Below are the elastic constant C11, mean nearest-neighbour distance and elastic constant C33 of 11 crystals of space group I4/mmm that contain selenium. Each value was computed with MACE-MPA-0 in MACE 0.3.16.

```
crystal     C11 (GPa)  mean nearest-neighbour distance (Å)  C33 (GPa)
Sc2SeO2        213.25                                2.289        145
Bi2SeO2        149.19                                2.535        130
As2SeO2        148.52                                2.306        116
Sb2SeO2        134.38                                2.462        127
Zr2HfSe6        82.39                                2.843        113
SnPb4Se2S3      75.91                                2.972        105
Sn4PbSe5        73.13                                3.009        107
SnPb4Se5        71.37                                3.073        100
SnPb6Se7        71.34                                3.082         99
Sr3Ga2Se6       47.25                                2.657         84
NaAgSe          20.90                                2.623         46
```

No crystal in the table exceeds the elastic constant C11 of Sc2SeO2, which is 213.25 GPa, and none falls below that of NaAgSe, which is 20.90 GPa. With some exceptions, the crystals with higher elastic constants C33 are also those with higher elastic constants C11. The tendency does not hold for Sb2SeO2 and As2SeO2. The elastic constant C33 of Sb2SeO2, 127 GPa, is higher than that of As2SeO2, 116 GPa, but its elastic constant C11, 134.38 GPa, is lower than the 148.52 GPa of As2SeO2.